## Gap between filled and empty levels and maximum atomic spin moment of point defects in crystals that contain chlorine

Each row is one of 9 point defects in crystals that contain chlorine. The columns give the gap between filled and empty levels and maximum atomic spin moment. These are calculated values, obtained with LDA in SIESTA 5.4.2. The crystal structures were relaxed with r2SCAN before these calculations.

| crystal | crystal structure | defect | gap between filled and empty levels (eV) | max. spin moment of an atom (μB) |
|---|---|---|---|---|
| CsRbPdCl6 | F-43m | Cl vacancy, cell of 35 atoms | 0.32 | 0.46 |
| BaClF | P4/nmm | Se-doped, cell of 24 atoms | 0.00 | 0.80 |
| CdCl2 | – | Se-doped, sheet, cell of 36 atoms | 0.21 | 0.72 |
| ZrTiP2Cl2 | – | Ga-doped, sheet, cell of 36 atoms | 0.14 | 0.26 |
| K3I2Cl | P-3m1 | S-doped, cell of 24 atoms | 0.00 | 0.86 |
| YClO | P4/nmm | N-doped, cell of 24 atoms | 0.00 | 0.71 |
| CsClO3 | R3m | Se-doped, cell of 35 atoms | 0.49 | 0.24 |
| KFeCl4 | P2_1/c | Cl vacancy (site 2 of 4), cell of 23 atoms | 0.00 | 3.75 |
| Rb2ZnNiCl6 | P-3m1 | Ba-doped, cell of 30 atoms | 0.00 | 1.25 |

The table shows a trend. Where the gap between filled and empty levels is larger, the maximum atomic spin moment is mostly smaller. Compare the Cl vacancy in CsRbPdCl6 and Ga-doped ZrTiP2Cl2. The Cl vacancy in CsRbPdCl6 has the larger gap between filled and empty levels, 0.32 eV against 0.14 eV. But its maximum atomic spin moment is larger, 0.46 μB against 0.26 μB.